Calculated bulk modulus, Young's modulus, elastic constant C13 and minimum optical phonon frequency of crystals that contain nickel

For each of 16 crystals that contain nickel, the file records the bulk modulus, Young's modulus, elastic constant C13 and minimum optical phonon frequency as calculated with EAM using LAMMPS.

```
crystal    structure  bulk modulus (GPa)  Young's modulus (GPa)  C13 (GPa)  min. optical phonon at Γ (cm⁻¹)
Al4NiCu2         R3m               77.59                   75.4      54.95                             52.4
Al5Ni           R-3c              103.17                  107.1      69.16                             93.3
Al5Ni2          R-3m              116.44                  129.8      76.71                             66.6
NiPd           P-3m1              149.29                  130.1      95.85                             65.4
Fe2Co3Ni3       R-3m              152.28                  102.5      75.38                            114.0
FeNi6Pd       P4/mmm              158.64                  174.4     136.52                            129.2
Fe4Ni3Pt      I4/mmm              159.28                  135.3     145.00                             75.9
Al5CoNi4        P4/m              166.02                  203.9     137.77                            131.0
Ni7Au         P4/mmm              166.70                  178.4     141.48                            102.8
CoNi6Pd       P4/mmm              171.07                  185.1     144.38                            128.3
Fe2Ni5Pt      P4/mmm              174.36                  170.3     153.74                            113.0
Fe5Co4Ni      P4/mmm              174.42                  168.0     160.10                             88.1
Co3NiPt         P3m1              181.29                   91.0     120.89                            108.8
Ta3Ni4           R-3              197.27                  191.2     140.39                             58.4
Fe4Ni         I4/mmm              201.54                  198.5     191.62                            187.3
CoNiPt2         P3m1              217.06                  168.4     161.62                             61.3
```

There is a broad tendency for a higher elastic constant C13 to go with a higher bulk modulus. The trend does not hold for Fe4Ni3Pt and Co3NiPt. Although Fe4Ni3Pt has the higher elastic constant C13 of the two (145.00 GPa versus 120.89 GPa), its bulk modulus of 159.28 GPa is lower than that of Co3NiPt (181.29 GPa). Likewise, Fe2Ni5Pt has a higher elastic constant C13 than Ta3Ni4 (153.74 GPa versus 140.39 GPa), whilst its bulk modulus is lower (174.36 GPa versus 197.27 GPa). The 4 crystals that contain aluminium have a mean bulk modulus of 115.81 GPa. For the remaining entries the mean is 175.27 GPa.